## Table of minimum direct gaps for crystals that contain zinc

We calculated the minimum direct gaps of 12 crystals that contain zinc with LDA, using FLEUR, and collected the results in the table below. For the structures, we relied on a prior relaxation with r2SCAN. We list the mean atomic mass for reference. It is taken from the formula rather than computed.

```
crystal                mean atomic mass (u)  minimum direct gap (eV)
ZnBeS2 (Pmc2_1)                       34.63                      3.1
TiZnO3 (R-3)                          32.25                      3.0
HfZn2SnO6 (R3)                        52.40                      2.7
Mg4ZnCdO6 (P-3m1)                     30.92                      2.2
ZnS (zinc blende)                     48.72                      1.9
ScZnInO4 (R3m)                        41.31                      1.8
ZnPbS2 (P-4m2)                        84.17                      1.4
ZnCdSn2O6 (R3)                        51.12                      1.3
MgZn3O4 (Pmc2_1)                      35.56                      1.3
LiZnSb (half-Heusler)                 64.69                      0.5
Zn2TeSe (R3m)                         84.33                      0.3
ZnTe (P6_422)                         96.49                      0.2
```

On the whole, the mean atomic mass goes down as the minimum direct gap goes up: where the minimum direct gap is larger, the mean atomic mass is mostly lower. The trend does not hold for HfZn2SnO6 and MgZn3O4. The minimum direct gap is 2.7 eV for HfZn2SnO6 and 1.3 eV for MgZn3O4, while the mean atomic mass is 52.40 u for HfZn2SnO6, which is higher than the 35.56 u of MgZn3O4. Looking at the minimum direct gap, ZnBeS2 comes out on top with 3.1 eV, and ZnTe comes last with 0.2 eV.